The table gives the density and volume per atom calculated for 6 crystals that contain sulfur. The calculations were performed with the unnamed code at the PBE level.

```json
[
  {"crystal": "ZnS3", "structure": "P-42_1m", "density (g/cm³)": 2.429, "volume per atom (Å³)": 27.62},
  {"crystal": "RbAgS2", "structure": "P6/mmm", "density (g/cm³)": 2.651, "volume per atom (Å³)": 40.32},
  {"crystal": "Cd5Se2S3", "structure": "I-4m2", "density (g/cm³)": 4.937, "volume per atom (Å³)": 27.45},
  {"crystal": "In2S", "structure": "P6mm", "density (g/cm³)": 5.252, "volume per atom (Å³)": 27.58},
  {"crystal": "TlMoS2", "structure": "P4/mmm", "density (g/cm³)": 6.388, "volume per atom (Å³)": 23.68},
  {"crystal": "Ag3S2", "structure": "P-3m1", "density (g/cm³)": 6.606, "volume per atom (Å³)": 19.49}
]
```

On the whole, crystals with a larger volume per atom are found to have a lower density. Contrary to this tendency, RbAgS2 has a larger volume per atom than ZnS3 (40.32 Å³ against 27.62 Å³), while its density is higher (2.651 g/cm³ against 2.429 g/cm³). For RbAgS2, a larger volume per atom is found than for ZnS3, yet its density is higher. The reason is the mean atomic mass, which amounts to 64 u for RbAgS2 and 40 u for ZnS3. Because the density is the ratio of mean atomic mass to volume per atom, the heavier atoms of RbAgS2 account for the difference.